Listed here are 8 crystals that contain lithium together with their volume per atom, Debye temperature and density, which were computed with SevenNet-l3i5 using SevenNet 0.13.0.

| crystal | structure | volume per atom (Å³) | elastic Debye temperature (K) | density (g/cm³) |
|---|---|---|---|---|
| LiTa2AgO6 | R32 | 11.786 | 432.11 | 8.069 |
| Sr3LiTaO6 | R-3c | 14.533 | 393.52 | 5.679 |
| LiInO | P4/mmm | 13.456 | 419.38 | 5.667 |
| Li2TaNbO6 | Pmm2 | 12.937 | 480.57 | 4.925 |
| Li3La2YO6 | C2/m | 17.226 | 322.03 | 3.884 |
| Li2ZnGeSe2S2 | Fmm2 | 22.018 | 254.25 | 3.525 |
| CaLi2Mn3O8 | R-3m | 11.975 | 507.52 | 3.434 |
| Li2TiAl | Heusler | 15.061 | 391.62 | 2.446 |

The Debye temperature and the volume per atom tend to move in opposite directions: where the Debye temperature is higher, the volume per atom is mostly smaller. This is not without exceptions. Li2TaNbO6, whose Debye temperature of 480.57 K is higher than that of LiTa2AgO6 (432.11 K), has a volume per atom of 12.937 Å³, which is larger than the 11.786 Å³ of LiTa2AgO6. Of all the crystals in the table, CaLi2Mn3O8 shows the highest Debye temperature (507.52 K) and Li2ZnGeSe2S2 the lowest (254.25 K).